Calculated effective electron mass, effective hole mass, elastic constant C44 and elastic constant C13 for crystals that contain rubidium

The numbers below are calculated, not measured. They give effective electron mass, effective hole mass, elastic constant C44 and elastic constant C13 for 9 crystals that contain rubidium, from PBEsol runs in VASP 6.6.1.

\begin{tabular}{lrrrrr}
\hline
crystal & structure & electron mass (mₑ) & hole mass (mₑ) & C44 (GPa) & C13 (GPa) \\
\hline
Rb2ScInSe4 & I-42m & 0.534 & 1.6 & 10.6 & 10 \\
Cs3Rb2I3Br2 & I4/mmm & 0.354 & 1.1 & 2.6 & 3 \\
Cs3RbI3Cl & R-3m & 0.347 & 0.8 & 9.5 & 9 \\
RbKIBr & P4/mmm & 0.345 & 1.1 & 3.5 & 4 \\
RbLiS & P4/nmm & 0.316 & 1.1 & 13.7 & 18 \\
Rb2KAu3Sb2 & R-3m & 0.290 & 0.5 & 7.7 & 14 \\
Rb4ZnP2 & R-3m & 0.261 & 1.8 & 4.7 & 7 \\
RbBiTe2 & R-3m & 0.136 & 0.8 & 18.4 & 19 \\
RbMgBi & P4/nmm & 0.056 & 0.4 & 9.2 & 11 \\
\hline
\end{tabular}

RbBiTe2 has the highest elastic constant C44, at 18.4 GPa. Cs3Rb2I3Br2 has the lowest, at 2.6 GPa. Elastic constant C44 and elastic constant C13 tend to go together. Where the elastic constant C44 is higher, the elastic constant C13 is usually higher too. Compare Rb2ScInSe4 with Rb2KAu3Sb2. Rb2ScInSe4 has a higher elastic constant C44 (10.6 GPa against 7.7 GPa). Its elastic constant C13, though, is lower: 10 GPa against 14 GPa.